### Density of states near the Fermi level, change in volume per atom, distance to the site's neighbours and substitution energy, calculated for gallium-doped crystals

We calculated density of states near the Fermi level, change in volume per atom, distance to the site's neighbours and substitution energy for 12 gallium-doped crystals with PBE, running VASP. The values follow.

| crystal | crystal structure | defect | DOS within 0.4 eV of the Fermi level (states/eV per atom) | change in volume (%) | mean distance to neighbours (Å) | substitution energy (eV) |
|---|---|---|---|---|---|---|
| PdSi | P2_13 | Ga-doped, cell of 32 atoms | 0.38 | 0.0 | 2.8251 | -0.65 |
| Al6Re | Cmcm | Ga-doped, cell of 28 atoms | 0.25 | 0.0 | 2.8363 | 0.13 |
| SiC | Pmm2 | Ga-doped, +2.4% biaxial strain in the (010) plane, cell of 32 atoms | 0.10 | 0.1 | 2.0616 | -2.45 |
| AlNi | CsCl type | Ga-doped, cell of 32 atoms | 0.44 | 0.1 | 2.5129 | 0.60 |
| AlCo2Si2 | P-3m1 | Ga-doped, cell of 30 atoms | 0.33 | 0.2 | 2.3887 | 0.61 |
| Al4CuPt | I422 | Ga-doped, cell of 24 atoms | 0.37 | 0.2 | 3.0090 | 0.26 |
| Mg3Au | P6_3/mmc | Ga-doped, cell of 32 atoms | 0.28 | 0.3 | 2.9760 | 1.10 |
| Fe7Co | Im-3m | Ga-doped, cell of 32 atoms | 0.77 | 0.5 | 2.5090 | -0.30 |
| Mo3Si | Fm-3m | Ga-doped, cell of 32 atoms | 0.76 | 0.6 | 2.7168 | 0.67 |
| LiPdPt6 | P4/mmm | Ga-doped, cell of 32 atoms | 1.06 | 0.6 | 2.7616 | -0.02 |
| CaMnSi | P4/nmm | Ga-doped, cell of 24 atoms | 0.75 | 0.9 | 2.5068 | 0.77 |
| CoNiSi4 | P4/mmm | Ga-doped, cell of 24 atoms | 0.30 | 5.2 | 2.5160 | 3.77 |

At the ends of the distance to the site's neighbours range stand Ga-doped SiC, with 2.0616 Å, and Ga-doped Al4CuPt, with 3.0090 Å. Across these crystals, change in volume per atom and distance to the site's neighbours appear unrelated. Neutral defects only. Their energies are for atoms exchanged with the pure elements.